Calculated refractive index at 589 nm with excitons and exciton binding energy of crystals of three elements

For 13 crystals of three elements, the refractive index at 589 nm with excitons and exciton binding energy given here were calculated with HSE06+BSE, using VASP 6.6.1. Relaxation of the crystal structures had been carried out beforehand with HSE06. The mean atomic mass is included for reference. It is derived from the composition, not calculated.

\begin{tabular}{lrrrr}
\hline
crystal & structure & mean atomic mass (u) & refractive index at 589 nm, with excitons & binding energy of the lowest direct exciton (eV) \\
\hline
Na2CO3 & P6\_3/mcm & 17.7 & 1.610 & 3.5 \\
K2CO3 & P6\_3/mcm & 23.0 & 1.626 & 2.6 \\
CaSi2O5 & C2/c & 22.0 & 1.762 & 0.8 \\
ZrSnO4 & I-4m2 & 45.7 & 2.026 & 0.6 \\
MgZrO3 & Imma & 32.7 & 2.078 & 0.5 \\
SrHfO3 & I4/mcm & 62.8 & 2.132 & 0.5 \\
MgWO4 & P2/c & 45.4 & 2.150 & 1.3 \\
MgTiO3 & R-3 & 24.0 & 2.217 & 1.0 \\
TiZnO3 & R3c & 32.2 & 2.350 & 0.6 \\
HfTiO4 & I4\_1md & 48.4 & 2.386 & 0.6 \\
ZrTiO4 & Pmma & 33.8 & 2.465 & 0.5 \\
SrTiO3 & I4/mcm & 36.7 & 2.487 & 0.4 \\
ScB3N4 & P-43m & 16.7 & 2.493 & 0.3 \\
\hline
\end{tabular}

In general, a higher refractive index at 589 nm with excitons goes together with a smaller exciton binding energy in this set, although the relation is not strict. The tendency does not hold for MgWO4 and ZrSnO4. With a refractive index at 589 nm with excitons of 2.150, MgWO4 exceeds ZrSnO4 (2.026) in this respect, but its exciton binding energy of 1.3 eV is larger than that of ZrSnO4, which is 0.6 eV. At the upper end of the exciton binding energy values stands Na2CO3, with 3.5 eV. At the lower end stands ScB3N4, with 0.3 eV.